Calculated minimum direct gaps are given for 10 crystals that contain yttrium. The calculations used PBEsol and were run in Quantum ESPRESSO. The column of mean atomic mass is included for reference and is determined by composition alone.

| crystal | mean atomic mass (u) | minimum direct gap (eV) |
|---|---|---|
| Y2Al2In3N7 (R3m) | 48 | 1.6 |
| Y2TeSe2 (I-4m2) | 93 | 0.6 |
| YAlO3 (Cm) | 33 | 3.7 |
| LaYGa2O6 (R32) | 46 | 3.9 |
| YCu3S3 (R-3) | 54 | 1.3 |
| Na3Y3Se5S (Cm) | 64 | 2.3 |
| Y2Sc2InN5 (Cm) | 45 | 1.4 |
| Y2AlGaN4 (P3m1) | 41 | 1.8 |
| YAl2Ga2InAs6 (Cm) | 71 | 0.6 |
| YInN2 (C2/m) | 58 | 0.6 |

In general, the minimum direct gap is smaller where the mean atomic mass is higher. The relation is a tendency, not a rule. A counterexample is Na3Y3Se5S against Y2Sc2InN5: its mean atomic mass is higher (64 u against 45 u), but its minimum direct gap of 2.3 eV is larger than the 1.4 eV of Y2Sc2InN5. The 4 crystals that contain indium have a mean minimum direct gap of 1.1 eV. For the others the mean is 2.3 eV.